This table collects calculated values of maximum zone-centre phonon frequency without LO shift, formation energy and density for 11 crystals that contain calcium. The calculations used PET-OMat-S as implemented in UPET.

| crystal | structure | max. phonon at Γ, no LO shift (cm⁻¹) | formation energy (eV/atom) | density (g/cm³) |
|---|---|---|---|---|
| Ca3ReH7 | P6_3/mmc | 1717.3 | -0.4683 | 3.62 |
| CaGaGeH | P3m1 | 1158.9 | -0.4311 | 4.27 |
| CaMgB8 | Pmn2_1 | 1090.9 | -0.1806 | 2.65 |
| CaGa2C2 | P2/m | 771.8 | 0.4851 | 4.53 |
| Ca2ZnAs2 | I4/mmm | 319.5 | -0.8290 | 3.44 |
| Ca3GeAs | Pm-3m | 301.9 | -0.5157 | 2.66 |
| CaFeCoSb2 | I-4m2 | 261.8 | -0.2463 | 6.53 |
| CaCdPt2 | Heusler | 222.4 | -0.5332 | 11.64 |
| CaZn3Ga | I4mm | 201.2 | -0.2927 | 5.22 |
| CaZnTe2 | R-3m | 184.3 | -0.8295 | 5.26 |
| Ca2HgSb | Heusler | 148.4 | -0.7281 | 5.92 |

The density and the maximum zone-centre phonon frequency without LO shift broadly run in opposite directions. CaGaGeH and Ca3GeAs form an exception. The density of CaGaGeH (4.27 g/cm³) is higher than that of Ca3GeAs (2.66 g/cm³). Even so, the maximum zone-centre phonon frequency without LO shift of CaGaGeH (1158.9 cm⁻¹) is higher than that of Ca3GeAs (301.9 cm⁻¹). With a density of 2.65 g/cm³, CaMgB8 is close to Ca3GeAs at 2.66 g/cm³. Its maximum zone-centre phonon frequency without LO shift of 1090.9 cm⁻¹, however, lies well apart from the 301.9 cm⁻¹ of Ca3GeAs.